Films with (110) faces that contain selenium: surface energy and mean nearest-neighbour distance

Here are the calculated surface energy and mean nearest-neighbour distance of 16 films with (110) faces that contain selenium. Method: PET-OMat-S, run in UPET 0.3.1.

```
crystal          crystal structure    film  surface energy (J/m²)  mean nearest-neighbour distance (Å)
Sc5As4Se(110)                 I4/m  12.1 Å                   1.08                                2.632
SrSe(110)                rock salt  19.7 Å                   0.70                                3.095
LuSe(110)                rock salt  11.9 Å                   0.59                                2.790
Cr3Se4(110)                   C2/m   7.0 Å                   0.52                                2.461
Cs2Ni3Se4(110)                Fmmm   5.4 Å                   0.51                                2.545
SiSe2(110)                   I-42d   8.0 Å                   0.44                                2.230
Pb2SeS(110)                   P2/m   3.7 Å                   0.39                                2.707
Pb6Te2SeS3(110)               P2/m   3.8 Å                   0.36                                2.766
GaCuSe2(110)                 I-42d  12.0 Å                   0.32                                2.404
SnSe(110)                rock salt  14.9 Å                   0.30                                2.913
TlCuSe2(110)                 I-42d   8.3 Å                   0.28                                2.453
ScCuSe2(110)                 I-42d   8.0 Å                   0.24                                2.427
AlGeAsSe(110)               P4/mmm  16.4 Å                   0.22                                2.623
TiSnSe4(110)                  Imma   8.0 Å                   0.21                                2.542
MgPb2Te2Se(110)               I4mm  12.6 Å                   0.10                                2.889
Pb3SeS2(110)                I4/mmm   6.0 Å                   0.09                                2.734
```

The highest surface energy is found for Sc5As4Se(110) (1.08 J/m²), the lowest surface energy for Pb3SeS2(110) (0.09 J/m²). The mean nearest-neighbour distance and the surface energy show no clear relation in this table. Sc5As4Se(110) and AlGeAsSe(110) match closely in mean nearest-neighbour distance, at 2.632 Å and 2.623 Å. In surface energy they differ clearly, at 1.08 J/m² and 0.22 J/m².